**Formation energy and effective electron mass of crystals of three elements**

The values in the following table are the formation energy and effective electron mass of 9 crystals of three elements. I obtained them from r2SCAN+rVV10 calculations carried out in VASP. Unlike the other columns, the mean atomic mass comes from the formula and not from any calculation.

| crystal | mean atomic mass (u) | formation energy (eV/atom) | electron mass (mₑ) |
|---|---|---|---|
| B4PN3 (Imm2) | 14.5 | -0.79 | 0.44 |
| Mg3BeC8 (Immm) | 14.8 | 0.45 | 0.41 |
| Al3B5N8 (Amm2) | 15.4 | -1.06 | 0.52 |
| ScB2N3 (Fmm2) | 18.1 | -1.27 | 0.53 |
| GaB2N3 (Fmm2) | 22.2 | -0.98 | 0.55 |
| BaTiO3 (cubic perovskite) | 46.6 | -3.53 | 0.63 |
| WMoO6 (Pmn2_1) | 47.0 | -2.18 | 0.82 |
| Mo4TeS7 (Cm) | 61.3 | -0.95 | 0.62 |
| LiInTe2 (P3m1) | 94.2 | -0.65 | 0.36 |

The effective electron mass ranges from 0.36 mₑ for LiInTe2 to 0.82 mₑ for WMoO6. A larger effective electron mass mostly goes with a lower formation energy in this table. The formation energy of Mo4TeS7 is higher than that of Al3B5N8 (-0.95 eV/atom against -1.06 eV/atom), even though Mo4TeS7 has the larger effective electron mass (0.62 mₑ against 0.52 mₑ). The effective electron mass hardly differs between BaTiO3 (0.63 mₑ) and Mo4TeS7 (0.62 mₑ), yet the formation energy does: -3.53 eV/atom against -0.95 eV/atom.